**Calculated bulk modulus, elastic constant C11, Poisson's ratio and volume per atom of crystals of space group Pm-3m**

Listed below are 10 crystals of space group Pm-3m with their bulk modulus, elastic constant C11, Poisson's ratio and volume per atom, all calculated with SevenNet-l3i5 using SevenNet.

```
crystal  bulk modulus (GPa)  C11 (GPa)  Poisson's ratio  volume per atom (Å³)
Sr3PbO                   33         58             0.25                28.453
Ca3PbO                   61        100             0.27                23.256
LaB6                    177        368             0.29                10.251
Ba3PbO                   38         57             0.32                34.293
Sb                       53        107             0.34                30.040
VFe3N                   151        224             0.34                10.160
YB6                     175        369             0.37                 9.856
La3SnO                   61         86             0.38                26.050
W3SnC                   229        340             0.39                15.292
VNi3N                   239        304             0.42                10.359
```

Most crystals with a larger volume per atom show a lower elastic constant C11. The tendency does not hold for Sb and La3SnO. Although Sb has a larger volume per atom, 30.040 Å³ against 26.050 Å³, its elastic constant C11 of 107 GPa is higher than the 86 GPa of La3SnO. The mean elastic constant C11 is 75 GPa for the 4 crystals that contain oxygen and 285 GPa for the others.